Table of minimum direct gap and ionisation energy for single layers

This table lists the minimum direct gap and ionisation energy of 6 single layers, as calculated with PBE in VASP 6.6.1. The crystal structures had been relaxed with PBEsol before these calculations.

```
crystal  minimum direct gap (eV)  ionisation energy (eV)
W2MoTe6                     1.18                    4.74
GaTe                        1.47                    4.95
W2MoSe6                     1.61                    5.14
W2MoS6                      1.86                    5.74
SbBrO                       1.90                    6.36
W2MoO6                      1.76                    6.41
```

Crystals with a higher ionisation energy mostly have a larger minimum direct gap as well. Against the tendency, W2MoO6 has a higher ionisation energy than W2MoS6 (6.41 eV against 5.74 eV) and still a minimum direct gap that is smaller, 1.76 eV against 1.86 eV. The largest minimum direct gap in the table belongs to SbBrO (1.90 eV), the smallest to W2MoTe6 (1.18 eV).